## A computational survey of maximum shift of a host atom and maximum gap near the Fermi level in point defects in crystals that contain aluminium

The table gives the maximum shift of a host atom and maximum gap near the Fermi level of 9 point defects in crystals that contain aluminium, all of which I computed at the r2SCAN level using the unnamed code.

```
crystal,crystal structure,defect,max. shift of a host atom (Å),max. gap near the Fermi level (eV)
AlGaO3,R3c,"Al-on-Ga antisite, cell of 40 atoms",0.07,4.9
ScAlO3,R3c,"Sc vacancy, cell of 39 atoms",0.19,4.2
TaAlO4,Pbcn,"Ta-on-Al antisite, cell of 48 atoms",0.26,3.0
Al2GaInN4,I-4,"Ga vacancy, cell of 39 atoms",0.28,1.3
AlGaIn2N4,I-4,"O interstitial, cell of 33 atoms",0.64,1.2
AlGaIn5N7,R3m,"N vacancy (site 4 of 7), cell of 41 atoms",0.18,0.6
AlIn6As7,Cm,"As vacancy (site 5 of 7), cell of 27 atoms",0.69,0.3
Al3Ga3Bi2As4,Cm,"As interstitial, cell of 49 atoms",2.06,0.2
AlGaInN3,Cm,"Al vacancy (site 1 of 2), cell of 23 atoms",0.38,0.2
```

Averaged over the 3 crystals that contain oxygen, the maximum gap near the Fermi level is 4.0 eV. The remaining crystals average 0.6 eV. Crystals with a larger maximum shift of a host atom tend to have a smaller maximum gap near the Fermi level. Compare the Ta-on-Al antisite in TaAlO4 and the N vacancy in AlGaIn5N7. The maximum shift of a host atom of the Ta-on-Al antisite in TaAlO4 is larger (0.26 Å against 0.18 Å), but its maximum gap near the Fermi level is larger (3.0 eV against 0.6 eV), contrary to the tendency.